**Crystals of space group P4/nmm: effective hole mass, density and lattice parameter a**

Calculated effective hole mass, density and lattice parameter a are given for 8 crystals of space group P4/nmm. The calculations used rev-vdW-DF2 and were run in CP2K.

```
crystal  hole mass (mₑ)  density (g/cm³)  a (Å)
BaGeBr4           0.879             4.57  5.550
BaGeCl4           1.750             3.59  5.253
BaCdAsF           0.359             5.96  4.462
BaGeF4            2.231             4.85  4.344
PbIF              0.804             7.10  4.282
BaBiS2F           0.829             5.61  4.225
SrClF             1.537             3.96  4.139
GeSnO2            1.171             5.51  3.777
```

There is a tendency for the effective hole mass to be smaller in crystals whose density is higher, with some exceptions. BaGeF4 and SrClF do not follow this tendency. BaGeF4 has the higher density (4.85 g/cm³ against 3.96 g/cm³), but its effective hole mass (2.231 mₑ) is larger than that of SrClF (1.537 mₑ). The effective hole mass ranges from 0.359 mₑ for BaCdAsF to 2.231 mₑ for BaGeF4. Averaged over the 4 crystals that contain germanium, the effective hole mass is 1.508 mₑ, against 0.882 mₑ for the remaining crystals.